# Table of density of states near the Fermi level, defect formation energy and maximum shift of a host atom for point defects in crystals that contain gallium

Here we list 9 point defects in crystals that contain gallium together with their density of states near the Fermi level, defect formation energy and maximum shift of a host atom. The values are results of PBEsol calculations that we run in the unnamed plane-wave code.

| crystal | crystal structure | defect | DOS within 0.4 eV of the Fermi level (states/eV per atom) | defect formation energy (eV) | max. shift of a host atom (Å) |
|---|---|---|---|---|---|
| Ga2FeTe4 | P-42m | Fe interstitial, cell of 29 atoms | 0.525 | 0.9 | 0.1 |
| Mg2Ga3Ru | R-3m | Ga-on-Ru antisite, cell of 24 atoms | 0.345 | 1.9 | 0.1 |
| Nb6AlGa | Pm-3 | Al-on-Ga antisite, cell of 32 atoms | 1.238 | 0.1 | 0.0 |
| GaAlP2 | P4/mmm | Al-on-P antisite (next to 4 Al and 2 Ga), cell of 32 atoms | 0.354 | 1.3 | 0.2 |
| BaGa6Ir | P4/mmm | Ga-on-Ir antisite, cell of 32 atoms | 0.338 | 0.9 | 0.1 |
| GaInSb2 | Cm | Sb-on-In antisite, cell of 36 atoms | 0.411 | 0.3 | 0.1 |
| La2Al2GaAs | Imm2 | La-on-Ga antisite, cell of 30 atoms | 0.445 | 3.2 | 0.4 |
| Ga4Sb2AsP | Cm | Sb vacancy (site 2 of 2), cell of 31 atoms | 0.123 | 2.0 | 0.9 |
| Ga4Sb3As | P-43m | Sb interstitial, cell of 33 atoms | 0.139 | 2.9 | 2.2 |

Most crystals that have a higher defect formation energy also show a larger maximum shift of a host atom. Compare the Ga-on-Ru antisite in Mg2Ga3Ru with the Al-on-P antisite in GaAlP2: the Ga-on-Ru antisite in Mg2Ga3Ru has the higher defect formation energy, 1.9 eV against 1.3 eV, while its maximum shift of a host atom of 0.1 Å is smaller than the 0.2 Å of the Al-on-P antisite in GaAlP2. At the top of the range for maximum shift of a host atom stands the Sb interstitial in Ga4Sb3As with 2.2 Å. At the bottom stands the Al-on-Ga antisite in Nb6AlGa with 0.0 Å.

We treat the defects as neutral and compute their energies for atom exchange with the pure elements.